**Crystals that contain indium: volume per atom, density and c-axis Drude plasma energy**

Below are volume per atom, density and c-axis Drude plasma energy for 15 crystals that contain indium. These are calculated values, obtained with PBEsol in GPAW 26.7.0. The atomic mass column is taken from the formula. It was not calculated.

```
crystal,structure,volume per atom (Å³),density (g/cm³),c-axis Drude plasma energy (eV),mean atomic mass (u)
InAu2,I4/mmm,18.84,14.95,7.894,170
InAgAuPd,P3m1,20.06,10.89,5.993,132
InCuAuPd,P3m1,18.57,10.77,5.918,120
InHg,R-3m,24.38,10.74,9.438,158
InAuPdGe,P3m1,19.14,10.65,5.524,123
InNiAuSn,P3m1,19.19,10.58,5.085,122
InAgAuSb,P3m1,22.39,10.04,5.554,135
InTl,R-3m,26.68,9.93,9.379,160
InPb,R-3m,27.80,9.62,8.467,161
InBi,P4/mmm,28.44,9.45,6.835,162
InBi,P4/nmm,29.15,9.22,3.284,162
InCu2,P6/mmm,14.63,9.15,7.165,81
AlIn,P4/mmm,21.01,5.60,12.801,71
MgIn,R-3m,22.79,5.07,7.399,70
Li3In2,R-3m,18.41,4.52,4.671,50
```

For AlIn the c-axis Drude plasma energy is 12.801 eV, the highest value here. For InBi (P4/nmm) it is 3.284 eV, the lowest value. No clear link between the volume per atom and the c-axis Drude plasma energy is seen here.